## Computed distance to the site's neighbours and change in volume per atom, point defects in crystals that contain selenium

For each of 16 point defects in crystals that contain selenium, the distance to the site's neighbours and change in volume per atom were calculated with PBEsol using VASP and are given in the table below.

| crystal | crystal structure | defect | mean distance to neighbours (Å) | change in volume (%) |
|---|---|---|---|---|
| ZnCu2GeSe4 | I-42m | 25% Pb | 2.861 | 10.484 |
| Na2Ag2TeSe | P4mm | Br-doped, cell of 24 atoms | 3.306 | 6.176 |
| Cd5Se2S3 | R3m | 16.7% Cl | 2.756 | 2.572 |
| Mg2Zn2SeS3 | Cm | 25% Ga, +1.6% biaxial strain in the (10-10) plane | 2.454 | 1.996 |
| HgCdSe2 | P-4m2 | 6.25% Bi | 2.802 | 1.529 |
| ZnCu2SiSe4 | Pmn2_1 | 25% Cd | 2.627 | 1.451 |
| GaCuSe2 | I-42d | Ge-doped, cell of 32 atoms | 2.542 | 1.010 |
| HfSnSe2S2 | Cm | 12.5% Cl | 2.756 | 1.003 |
| Se | P3_221 | Bi-doped, +1.6% biaxial strain in the (0001) plane, cell of 27 atoms | 2.750 | 0.991 |
| Cd3Hg3TeSe5 | P3m1 | 11.1% In | 2.742 | 0.739 |
| PdSe2 | Pa-3 | Br-doped, cell of 24 atoms | 2.739 | 0.427 |
| InCuSe2 | P3m1 | 11.1% Cd, +1% biaxial strain in the (0001) plane | 2.659 | 0.111 |
| Cu2ZnSnSe4 | I-42m | Co-doped, cell of 32 atoms | 2.337 | 0.086 |
| Mg3HgSe2S2 | P3m1 | 25% As | 2.623 | -0.022 |
| Cd2SeS | R3m | 12.5% P | 2.493 | -0.839 |
| Cd4SeS3 | P3m1 | 25% Al | 2.452 | -2.624 |

Sorting by distance to the site's neighbours shows a tendency: a larger distance to the site's neighbours is usually paired with a larger change in volume per atom. Cd3Hg3TeSe5 with 11.1% In departs from the tendency relative to Mg2Zn2SeS3 with 25% Ga: a larger distance to the site's neighbours (2.742 Å against 2.454 Å) with a smaller change in volume per atom (0.739 % against 1.996 %). Another deviation occurs between Br-doped PdSe2 and Ge-doped GaCuSe2. The distance to the site's neighbours is larger for Br-doped PdSe2 (2.739 Å) than for Ge-doped GaCuSe2 (2.542 Å), whereas the change in volume per atom is smaller for Br-doped PdSe2 (0.427 %) than for Ge-doped GaCuSe2 (1.010 %). The extremes of change in volume per atom are 10.484 % for ZnCu2GeSe4 with 25% Pb and -2.624 % for Cd4SeS3 with 25% Al.